## Boron interstitials in crystals that contain platinum: maximum shift of a host atom and defect formation energy

This screening covers 6 boron interstitials in crystals that contain platinum. For each crystal, the maximum shift of a host atom and defect formation energy were computed at the PET-OMat-S level using UPET 0.3.1.

| crystal | crystal structure | defect | max. shift of a host atom (Å) | defect formation energy (eV) |
|---|---|---|---|---|
| Zn2Pt | antifluorite | B interstitial, cell of 25 atoms | 2.6 | 0.583 |
| NiCu9Pt2 | Cmmm | B interstitial, cell of 25 atoms | 0.2 | 0.365 |
| AgAu2Pt3 | Amm2 | B interstitial, cell of 37 atoms | 0.1 | −0.082 |
| PtRh | P4/mmm | B interstitial, cell of 33 atoms | 0.1 | −0.349 |
| Pt | fcc | B interstitial, cell of 28 atoms | 0.1 | −0.468 |
| YPtBi | half-Heusler | B interstitial, cell of 25 atoms | 0.0 | 3.692 |

Of all crystals listed, the B interstitial in Zn2Pt has the largest maximum shift of a host atom (2.6 Å). The B interstitial in YPtBi has the smallest maximum shift of a host atom (0.0 Å). Maximum shift of a host atom and defect formation energy show no clear relation in this table.